**Volume per atom and density of crystals that contain oxygen**

Calculated volume per atom and density for 8 crystals that contain oxygen (PET-OMat-S, UPET). Mean atomic masses were taken from the formulae and are not outputs of the runs.

```
crystal	structure	volume per atom (Å³)	mean atomic mass (u)	density (g/cm³)
Ti2NbVO8	C222	12.4	30.63	4.1
TiFe2O5	Cmcm	11.8	29.94	4.2
Mg6CdFeO8	P4/mmm	10.5	27.63	4.4
LaNbSi2O8	I-4m2	12.2	34.66	4.7
GeSn3O8	Immm	11.9	46.40	6.5
ZnSnO3	R3c	11.8	46.42	6.6
BaZr2PbO6	Amm2	15.1	62.30	6.8
ZrWO2	P-6	12.7	76.77	10.0
```

The largest volume per atom in the table is that of BaZr2PbO6 (15.1 Å³), the smallest that of Mg6CdFeO8 (10.5 Å³). Most crystals with a higher mean atomic mass have a larger volume per atom too, but the trend is not strict. The trend fails for ZnSnO3 and Ti2NbVO8. Although the mean atomic mass of ZnSnO3 is higher (46.42 u, against 30.63 u), its volume per atom is smaller, at 11.8 Å³ against 12.4 Å³.